Here 8 films that contain indium are set side by side by their density of states near the Fermi level and surface energy. Every value was computed with PBEsol using FLEUR MaX-R8.1.

| crystal | crystal structure | film | DOS within 0.2 eV of the Fermi level (states/eV per atom) | surface energy (J/m²) |
|---|---|---|---|---|
| ZrHfIn2(010) | P2_1/m | 6.1 Å | 0.970 | 1.488 |
| Sc2In(10-10) | P6_3/mmc | 8.6 Å | 0.976 | 1.420 |
| In3Ni2(10-10) | P-3m1 | 3.8 Å | 0.890 | 1.413 |
| ScIn3(111) | Cu3Au type | 5.1 Å | 0.969 | 0.841 |
| Li3In2(10-11) | R-3m | 11.7 Å | 0.318 | 0.776 |
| InAg2Sn(010) | P2_1/m | 9.8 Å | 0.387 | 0.592 |
| In6Sn(100) | C2/m | 11.2 Å | 0.579 | 0.509 |
| InAuSn(0001) | R-3m | 22.9 Å | 0.401 | 0.496 |

Li3In2(10-11) has the lowest density of states near the Fermi level in the table (0.318 states/eV per atom), and Sc2In(10-10) the highest (0.976 states/eV per atom). In most cases, the crystals with the higher density of states near the Fermi level are also the ones with the higher surface energy. In6Sn(100) and Li3In2(10-11) go against the tendency: In6Sn(100) has the higher density of states near the Fermi level of the two (0.579 states/eV per atom against 0.318 states/eV per atom), while its surface energy is lower (0.509 J/m² against 0.776 J/m²).